Computed density of states near the Fermi level and work function for films that contain lanthanum

Values for density of states near the Fermi level and work function of 10 films that contain lanthanum come from PBE calculations run in Quantum ESPRESSO. The crystal structures used here were relaxed with PBEsol first.

```
crystal	crystal structure	film	DOS within 0.2 eV of the Fermi level (states/eV per atom)	work function (eV)
LaSb(110)	rock salt	11.4 Å	0.4	3.54
LaIn3(111)	–	8 Å, In at the surface	0.9	3.47
LaTl3(111)	Cu3Au type	11.1 Å	0.7	3.45
LaIrP(110)	I4_1md	7.3 Å	0.5	3.43
LaAu2(110)	–	8 Å, Au at the surface	0.8	3.40
La2InAu3(110)	–	8 Å, In at the surface	1.0	3.37
LaAg2(110)	Imma	10.0 Å	0.9	3.28
La3Mg(111)	–	12 Å, La at the surface	1.4	3.13
SrCaLa2(11-20)	–	8 Å, Ca at the surface	1.9	2.82
BaSrLa2(11-20)	–	8 Å, Ba at the surface	1.9	2.42
```

Crystals with a higher density of states near the Fermi level mostly have a smaller work function. LaIn3(111) and LaIrP(110) go against this: LaIn3(111) has the higher density of states near the Fermi level (0.9 states/eV per atom vs 0.5 states/eV per atom), yet its work function is larger (3.47 eV vs 3.43 eV).